Computed band gap and ionisation energy of films that contain copper

10 films that contain copper, each with its band gap and ionisation energy. The numbers come from my LDA calculations in GPAW. The structures were relaxed beforehand with PBEsol.

| crystal | crystal structure | film | band gap (eV) | ionisation energy (eV) |
|---|---|---|---|---|
| Cu2O(111) | Pn-3m | 9.8 Å | 0.61 | 4.827 |
| MgCu2O3(100) | Pmmn | 8.0 Å | 0.18 | 4.838 |
| LiCuBr2(100) | Pmn2_1 | 6.0 Å | 2.25 | 4.992 |
| InCuSe2(11-20) | R3m | 8.2 Å | 0.28 | 5.074 |
| GaCuSe2(110) | I-42d | 7.9 Å | 1.06 | 5.174 |
| CuInS2(110) | I-42d | 3.9 Å | 1.42 | 5.475 |
| CuAgS(100) | Cmcm | 3.9 Å | 2.35 | 5.628 |
| GaCuS2(11-20) | P3m1 | 3.7 Å | 1.96 | 5.773 |
| Li3Cu2I5(110) | – | 10 Å, Cu at the surface | 1.48 | 5.991 |
| AlCuSe2(110) | I-42d | 3.9 Å | 2.40 | 6.063 |

Where the ionisation energy is higher, the band gap is mostly larger as well. Compare CuInS2(110) and LiCuBr2(100). The ionisation energy of CuInS2(110) is higher (5.475 eV against 4.992 eV), but its band gap, 1.42 eV, is smaller than that of LiCuBr2(100), 2.25 eV. I also find Li3Cu2I5(110) and CuAgS(100) out of line. With 5.991 eV for Li3Cu2I5(110) and 5.628 eV for CuAgS(100), Li3Cu2I5(110) has the higher ionisation energy. Its band gap, 1.48 eV, is still smaller than that of CuAgS(100), 2.35 eV. AlCuSe2(110) has the highest ionisation energy in the table, 6.063 eV. Cu2O(111) has the lowest, 4.827 eV.